# The extinction coefficient at 193 nm, refractive index at 589 nm, refractive index at 193 nm and onset of strong absorption of crystals that contain oxygen

The table below lists the extinction coefficient at 193 nm, refractive index at 589 nm, refractive index at 193 nm and onset of strong absorption of 11 crystals that contain oxygen, all calculated with SCAN in VASP 6.6.1.

| crystal | extinction coefficient at 193 nm | refractive index at 589 nm | refractive index at 193 nm | onset of absorption above 10 per μm (eV) |
|---|---|---|---|---|
| Ta2PbBi2O9 (I4/mmm) | 1.96 | 2.61 | 2.37 | 3.86 |
| BaTa2Bi2O9 (I4/mmm) | 1.73 | 2.51 | 2.20 | 3.86 |
| LaTaSn2O6 (Fm-3m) | 1.60 | 3.01 | 1.52 | 2.80 |
| LaAlO3 (R-3c) | 1.01 | 2.11 | 2.58 | 5.46 |
| Ba3SnO4 (Amm2) | 0.91 | 2.37 | 2.06 | 3.00 |
| Ba2SnO4 (I4/mmm) | 0.76 | 2.05 | 2.51 | 4.57 |
| BaTiO3 (P4mm) | 0.76 | 2.53 | 1.89 | 3.22 |
| BaHfP2O8 (P-3m1) | 0.48 | 1.72 | 2.17 | 5.98 |
| BaHfN2O8 (P-3m1) | 0.37 | 1.84 | 2.36 | 5.08 |
| BaHfSb2O8 (P-3m1) | 0.33 | 1.91 | 2.05 | 4.09 |
| BeO (P4_2/mnm) | 0.00 | 1.67 | 1.80 | 8.83 |

BeO has the highest onset of strong absorption in the table, 8.83 eV, and LaTaSn2O6 the lowest onset of strong absorption, 2.80 eV. Where the onset of strong absorption is higher, the refractive index at 589 nm is usually lower. One pair that breaks the pattern is Ta2PbBi2O9 and Ba3SnO4. Although Ta2PbBi2O9 has a higher onset of strong absorption (3.86 eV, compared with 3.00 eV for Ba3SnO4), its refractive index at 589 nm is higher (2.61, compared with 2.37). Among the 3 crystals that contain tin, the mean onset of strong absorption comes to 3.46 eV, whereas the other crystals average 5.05 eV.